Maximum zone-centre phonon frequency without LO shift, Young's modulus and minimum optical phonon frequency across crystals of space group Pmn2_1

Here we give calculated maximum zone-centre phonon frequency without LO shift, Young's modulus and minimum optical phonon frequency for 14 crystals of space group Pmn2_1. All values come from PET-OMat-S runs in UPET.

| crystal | max. phonon at Γ, no LO shift (cm⁻¹) | Young's modulus (GPa) | min. optical phonon at Γ (cm⁻¹) |
|---|---|---|---|
| MnCdTe2 | 183 | 32.2 | 30 |
| CoAuSi2 | 410 | 80.6 | 55 |
| TiAlPdAs | 303 | 84.3 | 79 |
| Mn2Ir2SiSn | 352 | 99.9 | 57 |
| Li2MnAlO4 | 741 | 108.4 | 149 |
| Ti2CoAuP2 | 353 | 120.7 | 65 |
| TiAl2Ni | 400 | 128.7 | 99 |
| GaNi2As | 269 | 132.9 | 96 |
| Ti2Ag2SiGe | 337 | 139.0 | 71 |
| TiAl2Cu | 397 | 144.3 | 87 |
| NiRuGe2 | 290 | 179.9 | 96 |
| ZrMnSi2 | 415 | 204.1 | 122 |
| TiMnSi2 | 446 | 205.4 | 130 |
| HfMnSi2 | 426 | 206.5 | 116 |

The highest Young's modulus in the table belongs to HfMnSi2 (206.5 GPa), the lowest to MnCdTe2 (32.2 GPa). Crystals with a higher minimum optical phonon frequency tend to have a higher Young's modulus as well. Despite a minimum optical phonon frequency of 149 cm⁻¹, higher than the 96 cm⁻¹ of NiRuGe2, Li2MnAlO4 has a Young's modulus of 108.4 GPa, which is lower than the 179.9 GPa of NiRuGe2. Likewise, the Young's modulus of TiAl2Ni is lower than that of TiAl2Cu (128.7 GPa against 144.3 GPa), even though TiAl2Ni has the higher minimum optical phonon frequency, 99 cm⁻¹ compared with 87 cm⁻¹.